Surface energy and mean nearest-neighbour distance of films with (001) faces that contain oxygen

Below are surface energy and mean nearest-neighbour distance for 12 films with (001) faces that contain oxygen. The values come from MACE-MPA-0 calculations run in MACE.

```
crystal	crystal structure	film	surface energy (J/m²)	mean nearest-neighbour distance (Å)
Sr2VO4(001)	I4/mmm	19.1 Å	0.57	2.12
Mg4ZnO5(001)	Immm	22.4 Å	1.97	2.09
AlInO3(001)	C2/m	5.9 Å	1.12	1.84
Ag2SO4(001)	Fddd	12.3 Å	0.28	1.73
ScNbO4(001)	P2/c	10.1 Å	1.10	1.94
Mg2ZnO3(001)	I4/mmm	19.0 Å	0.70	2.13
Ba2SnO4(001)	I4/mmm	20.2 Å	0.52	2.28
HfSO(001)	P2_13	5.6 Å	1.23	2.11
Al4SiO8(001)	C2/m	22.1 Å	1.53	1.78
LuGaO3(001)	C2/m	11.9 Å	1.50	1.91
TiO2(001)	I4_1/amd	4.9 Å	0.98	1.93
MgZn2O3(001)	Immm	4.5 Å	1.56	2.11
```

In this table, mean nearest-neighbour distance and surface energy show no clear relation. Of all entries, Mg4ZnO5(001) shows the highest surface energy (1.97 J/m²) and Ag2SO4(001) the lowest (0.28 J/m²).